### Computed band gap and mean nearest-neighbour distance of crystals that contain oxygen

For 8 crystals that contain oxygen, the following table gives the band gap and mean nearest-neighbour distance. These values come from calculations with LDA, carried out in CP2K 2026.2. Mean atomic mass is included for comparison, but it comes from the formula and not from the calculations.

\begin{tabular}{lrrrr}
\hline
crystal & structure & band gap (eV) & mean atomic mass (u) & mean nearest-neighbour distance (Å) \\
\hline
YVO4 & I4\_1/a & 2.7 & 33.97 & 1.8146 \\
SnSiO4 & Cmmm & 2.4 & 35.13 & 1.8221 \\
CaZnO2 & Cmmm & 1.6 & 34.36 & 2.0200 \\
CdGeO3 & R-3c & 1.2 & 46.61 & 1.9552 \\
TiO2 & fluorite & 1.0 & 26.62 & 2.0504 \\
GaCuO2 & P-6m2 & 0.0 & 41.32 & 2.0175 \\
Mn3PO7 & R3m & 0.0 & 27.98 & 1.6967 \\
BiVO4 & Cmmm & 0.0 & 53.99 & 1.9279 \\
\hline
\end{tabular}

In this table, the mean atomic mass and the band gap show no clear relation to each other. YVO4 and CaZnO2 have nearly the same mean atomic mass, 33.97 u and 34.36 u, yet their band gap differs clearly, at 2.7 eV and 1.6 eV respectively.